Calculated mean nearest-neighbour distance and density of crystals of space group Amm2

The 7 crystals of space group Amm2 below are listed with their mean nearest-neighbour distance and density, computed by PBE in VASP. Unlike the other columns, the mean atomic mass requires no calculation beyond the formula.

```json
[
  {"crystal": "ZrWSi2Ge2", "mean nearest-neighbour distance (Å)": 2.737, "mean atomic mass (u)": 79.42, "density (g/cm³)": 8.3},
  {"crystal": "CoAgB2", "mean nearest-neighbour distance (Å)": 1.921, "mean atomic mass (u)": 47.11, "density (g/cm³)": 7.6},
  {"crystal": "Na2TaNbO6", "mean nearest-neighbour distance (Å)": 1.971, "mean atomic mass (u)": 41.58, "density (g/cm³)": 4.0},
  {"crystal": "Al3InSbAs2P", "mean nearest-neighbour distance (Å)": 2.519, "mean atomic mass (u)": 62.29, "density (g/cm³)": 4.0},
  {"crystal": "Co2Ni4P3", "mean nearest-neighbour distance (Å)": 2.231, "mean atomic mass (u)": 49.51, "density (g/cm³)": 7.5},
  {"crystal": "TiPbTe3", "mean nearest-neighbour distance (Å)": 2.783, "mean atomic mass (u)": 127.57, "density (g/cm³)": 6.3},
  {"crystal": "BeCd2", "mean nearest-neighbour distance (Å)": 2.581, "mean atomic mass (u)": 77.94, "density (g/cm³)": 6.7}
]
```

Of the crystals listed, TiPbTe3 has the largest mean nearest-neighbour distance (2.783 Å) and CoAgB2 the smallest (1.921 Å). A larger mean nearest-neighbour distance mostly goes with a higher mean atomic mass in these crystals. Counter to this, Na2TaNbO6 combines a larger mean nearest-neighbour distance than CoAgB2 (1.971 Å against 1.921 Å) with a lower mean atomic mass (41.58 u against 47.11 u).

Compared with measurement, PBE usually gives slightly larger volumes and therefore slightly lower densities. Calculations of this kind do not show whether all of these crystals can be made. Some of them exist only on paper.